The rows hold 6 crystals of space group I4/mcm that contain tellurium. Their lattice parameter a and band gap are calculated values, obtained with PBEsol in Quantum ESPRESSO 7.5. Mean atomic mass comes from the formula alone, not from the calculations.

```
crystal   a (Å)  mean atomic mass (u)  band gap (eV)
InTe     8.3085                   121            0.0
AlInTe2  8.3209                    99            0.0
K4PbTe3  9.1664                    93            1.0
NaScTe2  8.0454                    81            0.6
KAlTe2   8.4815                    80            1.6
NaAlTe2  8.1261                    76            1.2
```

Across these rows, band gap and lattice parameter a vary without a clear pattern.

With PBEsol, expect band gaps that are usually too small compared with measurement.